Formation energy, density and volume per atom of crystals that contain titanium

Values of formation energy, density and volume per atom for 6 crystals that contain titanium. They were calculated in the unnamed plane-wave code with r2SCAN+D3(BJ). Unlike the other columns, the mean atomic mass is derived from the formula.

\begin{tabular}{lrrrrr}
\hline
crystal & structure & mean atomic mass (u) & formation energy (eV/atom) & density (g/cm³) & volume per atom (Å³) \\
\hline
HfTiGe & R3m & 99.66 & -0.205 & 8.508 & 19.45 \\
Ti2Sn & P6\_3/mmc & 71.48 & -0.416 & 6.672 & 17.79 \\
TiW2SnS8 & C2/m & 65.89 & -0.843 & 5.415 & 20.20 \\
TiReWMoS8 & Pmm2 & 64.20 & -0.968 & 5.986 & 17.81 \\
TiClO & Pmmn & 33.11 & -2.604 & 3.422 & 16.06 \\
TiO2 & rutile & 26.62 & -3.338 & 4.283 & 10.32 \\
\hline
\end{tabular}

A higher formation energy mostly goes with a larger volume per atom in this table. Compare HfTiGe with TiW2SnS8. HfTiGe has the higher formation energy (-0.205 eV/atom against -0.843 eV/atom), but its volume per atom is smaller (19.45 Å³ against 20.20 Å³). Volume per atom ranges from 10.32 Å³ for TiO2 to 20.20 Å³ for TiW2SnS8.